**A table of density of states near the Fermi level, maximum shift of a host atom and defect formation energy for boron interstitials in crystals that contain oxygen**

For 6 boron interstitials in crystals that contain oxygen, the density of states near the Fermi level, maximum shift of a host atom and defect formation energy were calculated with PBEsol, using the unnamed plane-wave code. The results are gathered in the table below.

| crystal | crystal structure | defect | DOS within 0.4 eV of the Fermi level (states/eV per atom) | max. shift of a host atom (Å) | defect formation energy (eV) |
|---|---|---|---|---|---|
| Ti6NO | P-31c | B interstitial, cell of 65 atoms | 0.734 | 0.035 | −0.7 |
| Ti6NO2 | P-31m | B interstitial, cell of 28 atoms | 0.556 | 0.089 | −0.4 |
| CaIrO3 | Cmcm | B interstitial, cell of 31 atoms | 0.409 | 0.378 | −0.8 |
| IrO2 | P4_2/mnm | B interstitial, cell of 25 atoms | 0.397 | 0.318 | 0.5 |
| Ba2MoO4 | I4/mmm | B interstitial, cell of 36 atoms | 0.355 | 0.203 | 6.7 |
| Ba2NaTa3O9 | P-3m1 | B interstitial, cell of 31 atoms | 0.191 | 1.286 | 4.0 |

Crystals with a higher defect formation energy tend to have a lower density of states near the Fermi level. The tendency is not without exceptions. Compare the B interstitial in Ti6NO with the B interstitial in CaIrO3: the defect formation energy of the B interstitial in Ti6NO, −0.7 eV, is higher than the −0.8 eV of the B interstitial in CaIrO3, and yet the density of states near the Fermi level of the B interstitial in Ti6NO, 0.734 states/eV per atom, is higher than that of the B interstitial in CaIrO3, 0.409 states/eV per atom. Each defect is neutral, and its energy is calculated for an exchange of atoms with the pure elements.